## The formation energy, transverse speed of sound and longitudinal speed of sound of crystals of three elements from calculation

We calculated the formation energy, transverse speed of sound and longitudinal speed of sound of 14 crystals of three elements with MACE-MPA-0 in MACE 0.3.16. The table collects the results.

\begin{tabular}{lrrr}
\hline
crystal & formation energy (eV/atom) & transverse speed of sound (km/s) & longitudinal speed of sound (km/s) \\
\hline
In8NiAu (C222) & -0.0793 & 1.1 & 2.60 \\
HfSnTe4 (I-4) & -0.2978 & 1.1 & 1.82 \\
AlGa3Au2 (Pn-3m) & -0.2821 & 1.5 & 3.40 \\
Al6Sb5As (P-62m) & -0.0078 & 1.9 & 3.90 \\
NiPtGe (Pmmn) & -0.2825 & 2.0 & 4.37 \\
MgPb3S4 (Pm-3m) & -0.6422 & 2.0 & 3.71 \\
MnFe2Pt (P-6m2) & 0.0498 & 2.1 & 4.19 \\
Cd3PbS4 (Pm-3m) & -0.4757 & 2.2 & 4.01 \\
Ba4S3O (Pm-3m) & -2.0865 & 2.4 & 4.22 \\
Cr2Pd3Pt3 (Fmmm) & -0.1925 & 2.6 & 4.82 \\
MgAl10In (C2/m) & 0.0499 & 2.6 & 5.59 \\
Ru3PbO8 (C2/m) & -1.1013 & 2.9 & 5.82 \\
Ni2RuMo (Pmmm) & 0.0563 & 3.1 & 6.19 \\
TiNbS4 (Cmmm) & -1.0295 & 3.2 & 5.90 \\
\hline
\end{tabular}

Where the transverse speed of sound is higher, the longitudinal speed of sound is mostly higher as well. Compared with NiPtGe, Cd3PbS4 has the higher transverse speed of sound (2.2 km/s against 2.0 km/s), yet its longitudinal speed of sound is lower, at 4.01 km/s against 4.37 km/s.